# Results for films that contain tin: surface energy, minimum direct gap and electron affinity

For each of 9 films that contain tin, we calculated the surface energy, minimum direct gap and electron affinity with PBEsol, using VASP, and the results are collected in the table below.

```
crystal,crystal structure,film,surface energy (J/m²),minimum direct gap (eV),electron affinity (eV)
Cd2SnPb2S5(11-20),R3m,6.0 Å,0.5,0.36,4.393
GeSnTe2(110),P4/mmm,6.1 Å,0.2,0.47,3.607
SnPbTeSe(100),P4/nmm,8.8 Å,0.3,0.62,3.921
LiSnSb(100),Cmc2_1,8.5 Å,0.4,0.63,3.949
GeSnTeS(11-20),R3m,8.3 Å,0.3,0.76,4.048
PbSnS2(100),C2/m,8.2 Å,0.3,1.04,3.519
BaSn2PbS4(010),C2/m,8.4 Å,0.3,1.51,2.611
SnSiO4(010),Cmmm,16.1 Å,1.3,1.55,5.701
GeSnO4(100),I-4m2,3.9 Å,0.7,2.35,5.410
```

A larger electron affinity and a higher surface energy tend to go together in these crystals, even if not every crystal fits the pattern. Look at GeSnTe2(110) and BaSn2PbS4(010) to see that the rule is not strict: GeSnTe2(110) has a larger electron affinity (3.607 eV against 2.611 eV), but a lower surface energy (0.2 J/m² against 0.3 J/m²). The surface energy is highest for SnSiO4(010) (1.3 J/m²) and lowest for GeSnTe2(110) (0.2 J/m²).